### Calculated density of states near the Fermi level, density and mean nearest-neighbour distance of crystals that contain germanium

For 16 crystals that contain germanium, the density of states near the Fermi level, density and mean nearest-neighbour distance were calculated with PBEsol in CP2K 2026.2. The values are collected in the following table.

| crystal | DOS within 0.2 eV of the Fermi level (states/eV per atom) | density (g/cm³) | mean nearest-neighbour distance (Å) |
|---|---|---|---|
| V3Ge (Pm-3n) | 1.5 | 7.1 | 2.43 |
| Ni4GeSn (P-6m2) | 0.6 | 9.2 | 2.43 |
| Ti3NbSi2Ge2 (Pmmm) | 0.6 | 5.9 | 2.61 |
| TaGe (I-4m2) | 0.6 | 11.8 | 2.60 |
| MgGeAs2 (R-3m) | 0.6 | 5.0 | 2.70 |
| Pt4SiGe (P-6m2) | 0.5 | 16.2 | 2.54 |
| AlNi4Ge3 (Im-3m) | 0.4 | 8.0 | 2.53 |
| InGeSbTe4 (I-4m2) | 0.4 | 6.2 | 2.99 |
| NbGe2 (P6_222) | 0.4 | 8.0 | 2.69 |
| GePb (P3m1) | 0.4 | 8.3 | 2.85 |
| CoPtSiGe (P2_1) | 0.4 | 10.6 | 2.36 |
| AuGe4 (Ccce) | 0.4 | 8.4 | 2.67 |
| CoNiGe2 (Pmn2_1) | 0.4 | 8.2 | 2.33 |
| Si2Ge5C3 (Cm) | 0.3 | 5.2 | 2.06 |
| GeSnPb6 (P-42m) | 0.2 | 7.6 | 2.88 |
| Si4Ge4SnC (R3m) | 0.1 | 4.2 | 2.35 |

No clear trend connects the density of states near the Fermi level with the mean nearest-neighbour distance among these crystals. Among these crystals, InGeSbTe4 has the largest mean nearest-neighbour distance, at 2.99 Å, and Si2Ge5C3 the smallest, at 2.06 Å.